For 6 crystals that contain phosphorus, elastic constant C33, density and Poisson's ratio were computed. The method was LDA, and the program was CP2K. The table shows the results.

<table>
<tr><th>crystal</th><th>structure</th><th>C33 (GPa)</th><th>density (g/cm³)</th><th>Poisson's ratio</th></tr>
<tr><td>Al2BAs2P</td><td>I-4m2</td><td>174.10</td><td>3.70</td><td>0.2438</td></tr>
<tr><td>AsP3</td><td>R-3m</td><td>65.92</td><td>4.14</td><td>0.1796</td></tr>
<tr><td>InBP2</td><td>P-4m2</td><td>199.73</td><td>4.51</td><td>0.2934</td></tr>
<tr><td>InBPN</td><td>P-6m2</td><td>23.21</td><td>4.24</td><td>0.3324</td></tr>
<tr><td>AlIn2P3</td><td>P3m1</td><td>145.18</td><td>4.17</td><td>0.2865</td></tr>
<tr><td>AlInAsP</td><td>P3m1</td><td>148.57</td><td>4.36</td><td>0.2849</td></tr>
</table>

The density is highest for InBP2 (4.51 g/cm³) and lowest for Al2BAs2P (3.70 g/cm³). Where the density is higher, the Poisson's ratio is mostly higher too. Compare AsP3 and Al2BAs2P. For AsP3, the density is 4.14 g/cm³, for Al2BAs2P it is 3.70 g/cm³. So the density of AsP3 is higher. But the Poisson's ratio of AsP3, 0.1796, is lower than that of Al2BAs2P, 0.2438.